Summary of transverse speed of sound, elastic constant C33, mean nearest-neighbour distance and elastic constant C44 in crystals that contain lutetium

For 8 crystals that contain lutetium, we calculated the transverse speed of sound, elastic constant C33, mean nearest-neighbour distance and elastic constant C44 with SevenNet-0, using SevenNet, and collect the results here.

\begin{tabular}{lrrrr}
\hline
crystal & transverse speed of sound (km/s) & C33 (GPa) & mean nearest-neighbour distance (Å) & C44 (GPa) \\
\hline
LuAl3O6 (R3) & 4.03 & 285.7 & 1.91 & 95.78 \\
LaLuYAlO6 (R3) & 2.96 & 200.6 & 2.07 & 57.32 \\
LaLu2AlO6 (R3) & 2.81 & 210.3 & 2.06 & 59.50 \\
LaLuRh6B4 (P6/mmm) & 2.56 & 259.8 & 2.36 & 71.85 \\
LuYO3 (P3m1) & 2.14 & 182.1 & 2.25 & 73.58 \\
LaLuPCl (R3m) & 1.87 & 73.3 & 2.77 & 26.21 \\
LuScTe2 (R-3m) & 1.61 & 63.9 & 2.96 & 40.76 \\
LuPtBi (P4\_2/mmc) & 1.29 & 146.2 & 2.91 & 17.44 \\
\hline
\end{tabular}

The highest elastic constant C44 in the table belongs to LuAl3O6 (95.78 GPa), the lowest to LuPtBi (17.44 GPa). As the elastic constant C33 rises, the elastic constant C44 mostly rises too, though not in every case.

Despite an elastic constant C33 of 210.3 GPa, higher than the 182.1 GPa of LuYO3, LaLu2AlO6 has an elastic constant C44 of 59.50 GPa, which is lower than the 73.58 GPa of LuYO3. Averaged over the 4 entries that contain oxygen, the elastic constant C44 is 71.55 GPa. For the rest it is 39.06 GPa.